# Calculated ionisation energy and band gap of films with (11-20) faces

The table below lists the ionisation energy and band gap of 15 films with (11-20) faces, all calculated at the PBE level with GPAW. Before these calculations, the structures were relaxed using PBEsol.

```
crystal           crystal structure             film  ionisation energy (eV)  band gap (eV)
SrAlGeH(11-20)                 P3m1            4.2 Å                     3.7           0.47
CaPbS2(11-20)                  R-3m            6.1 Å                     3.8           0.32
TiSiC2(11-20)                  P3m1            6.5 Å                     4.2           0.82
Al2BiAs(11-20)                 P3m1            8.5 Å                     4.6           1.04
In2TlP3(11-20)                 P3m1            4.2 Å                     5.2           1.67
Cd2PI(11-20)                   P3m1            8.7 Å                     5.2           1.37
Si(11-20)                  P6_3/mmc  5.7 Å, H-capped                     5.2           2.20
AlInP2(11-20)                  P3m1            6.0 Å                     5.5           1.17
Al2GaInP4(11-20)               P3m1            5.9 Å                     5.6           1.18
LiAlO2(11-20)                  R-3m            7.0 Å                     5.6           3.28
GaP(11-20)                 wurtzite            3.8 Å                     5.7           2.02
GaAlN2(11-20)                   R3m            9.4 Å                     5.7           2.12
ZnHgSeS(11-20)                 P3m1            4.0 Å                     5.8           2.31
ZnHgS2(11-20)                  P3m1            3.9 Å                     6.0           2.38
BN(11-20)                  wurtzite            7.6 Å                     6.6           3.97
```

The ionisation energy ranges from 3.7 eV for SrAlGeH(11-20) to 6.6 eV for BN(11-20). There is a general tendency for the band gap to be larger in those crystals whose ionisation energy is higher. Compare Al2GaInP4(11-20) with Si(11-20). With 5.6 eV against 5.2 eV, Al2GaInP4(11-20) has a higher ionisation energy, yet its band gap of 1.18 eV is smaller than the 2.20 eV of Si(11-20). Although the ionisation energy of AlInP2(11-20), 5.5 eV, is close to that of LiAlO2(11-20), 5.6 eV, their band gaps differ markedly, at 1.17 eV and 3.28 eV.